### Calculated values of change in volume per atom and distance to the site's neighbours across point defects in crystals that contain gallium

Using the unnamed code at the PBEsol level, we calculated the change in volume per atom and distance to the site's neighbours of 14 point defects in crystals that contain gallium. The results are tabulated below.

| crystal | crystal structure | defect | change in volume (%) | mean distance to neighbours (Å) |
|---|---|---|---|---|
| GaCdSbSe | R3m | 25% Ag | -1.591 | 2.6160 |
| Ga2InAs3 | Cm | S-doped, +0.8% biaxial strain in the (10-10) plane, cell of 24 atoms | 0.521 | 2.5177 |
| Ga5Ni | I4/mcm | Co-doped, cell of 24 atoms | -0.530 | 2.5251 |
| AlGa2InSb4 | Pmm2 | 6.25% Ge | -1.374 | 2.5449 |
| ZnGa2O4 | spinel | Co-doped, cell of 28 atoms | -1.312 | 1.9262 |
| Ga2In6As7P | Pm | Se-doped, cell of 32 atoms | 1.097 | 2.7262 |
| Al2GaB2N5 | R3m | 25% Si | 11.507 | 1.7575 |
| GaIn3P4 | Amm2 | 6.25% Se | 1.764 | 2.6717 |
| GaCuW2O8 | P2 | P-doped, cell of 24 atoms | 19.971 | 2.2775 |
| Ga2In5As5P2 | R3m | Pb-doped, cell of 56 atoms | 0.768 | 2.6831 |
| GaFe3 | Cu3Au type | Si-doped, cell of 32 atoms | -0.630 | 2.5164 |
| AlGa3Sb4 | Cm | Mg-doped, cell of 32 atoms | 0.699 | 2.7389 |
| GaCuTe2 | R3m | 12.5% P | -4.965 | 2.3685 |
| GaSb | zinc blende | B-doped, cell of 32 atoms | -2.910 | 2.3343 |

The largest change in volume per atom in the table belongs to P-doped GaCuW2O8, at 19.971 %, and the smallest to GaCuTe2 with 12.5% P, at -4.965 %. Sorting by change in volume per atom does not bring the distance to the site's neighbours into any recognisable order.